**A look at lattice parameter a, shear modulus and bulk modulus in crystals of space group Cmmm that contain fluorine**

Calculations with PET-OMat-S, run in UPET, supplied the lattice parameter a, shear modulus and bulk modulus of the 8 crystals of space group Cmmm that contain fluorine collected in the table below.

| crystal | a (Å) | shear modulus (GPa) | bulk modulus (GPa) |
|---|---|---|---|
| CoNiF4 | 6.71 | 40.31 | 104.6 |
| MgFeF4 | 6.72 | 38.26 | 93.0 |
| FeNiF4 | 6.77 | 37.21 | 100.1 |
| MnNiF4 | 6.83 | 34.39 | 93.9 |
| ZnCoF4 | 6.76 | 33.97 | 98.0 |
| MgCdF4 | 7.06 | 30.17 | 84.1 |
| CdCoF4 | 7.07 | 26.99 | 86.5 |
| NaCoF4 | 6.94 | 24.52 | 49.7 |

CoNiF4 has the smallest lattice parameter a in the table (6.71 Å), and CdCoF4 the largest (7.07 Å). As a rule, crystals with a larger lattice parameter a here have a lower shear modulus, though the pattern is not without exceptions. The trend does not always hold. FeNiF4 has a larger lattice parameter a than ZnCoF4 (6.77 Å against 6.76 Å), yet its shear modulus is higher: 37.21 GPa compared with 33.97 GPa. The 3 crystals in the table that contain nickel have a mean lattice parameter a of 6.77 Å, compared with 6.91 Å for the rest.